# Density, formation energy and volume per atom of crystals that contain germanium

The values of density, formation energy and volume per atom in this table are calculated, not measured. They come from PBEsol runs in VASP 6.6.1 for 13 crystals that contain germanium. Unlike the other columns, the mean atomic mass follows directly from the formula.

```
crystal       structure  density (g/cm³)  mean atomic mass (u)  formation energy (eV/atom)  volume per atom (Å³)
Si3GeC4            Amm2              4.0                 25.62                       -0.11                10.725
Ti3GeO8            C2/m              4.7                 28.69                       -2.79                10.138
Ti3GeO8              C2              2.0                 28.69                       -2.71                23.393
Zn2GeSnO6          C2/m              6.1                 41.81                       -1.62                11.470
WGePbO6              P2              5.0                 62.18                       -1.67                20.694
CdGe2SnP4            Cm              4.8                 62.53                        0.19                21.824
NiRuSiGe         Pmn2_1              8.2                 65.12                       -0.50                13.261
Zr4Co7Ge6         Im-3m              8.5                 71.37                       -0.69                13.871
Sc2GeTe2Se2          P1              5.4                 82.24                       -0.95                25.378
Si2Ge4SnPb         P3m1              5.5                 84.07                        0.18                25.450
Ge4BiSb3Se10         Pm              5.9                 91.92                       -0.22                25.806
NbGe2Pb2C          P3m1              8.4                110.76                        0.71                21.939
GeSn4Te4Se          R3m              6.5                113.68                       -0.27                29.144
```

Of all entries, Zr4Co7Ge6 shows the highest density (8.5 g/cm³). The lowest density belongs to Ti3GeO8 (C2) (2.0 g/cm³). Where the mean atomic mass is higher, the density is mostly higher too. Compare Sc2GeTe2Se2 with Zn2GeSnO6. The mean atomic mass of Sc2GeTe2Se2 is higher, at 82.24 u versus 41.81 u. Its density, at 5.4 g/cm³ versus 6.1 g/cm³, is lower all the same. Sc2GeTe2Se2 has heavier atoms, yet it is less dense than Zn2GeSnO6. Its atoms take up more room, 25.378 Å³ per atom against 11.470 Å³. Density is mean atomic mass over volume per atom, so this accounts for the difference. Si2Ge4SnPb and NiRuSiGe form a further exception. Si2Ge4SnPb has the higher mean atomic mass, 84.07 u against 65.12 u, yet its density is lower, 5.5 g/cm³ against 8.2 g/cm³. The volume per atom of Si2Ge4SnPb is 25.450 Å³. For NiRuSiGe it is 13.261 Å³. This is why Si2Ge4SnPb is the less dense of the two despite its heavier atoms. Density is mean atomic mass divided by volume per atom. The mean density is 4.5 g/cm³ for the 4 crystals that contain oxygen. It is 6.4 g/cm³ for the remaining ones.

Some of these crystals exist only on paper. The calculations do not tell which of them can be made.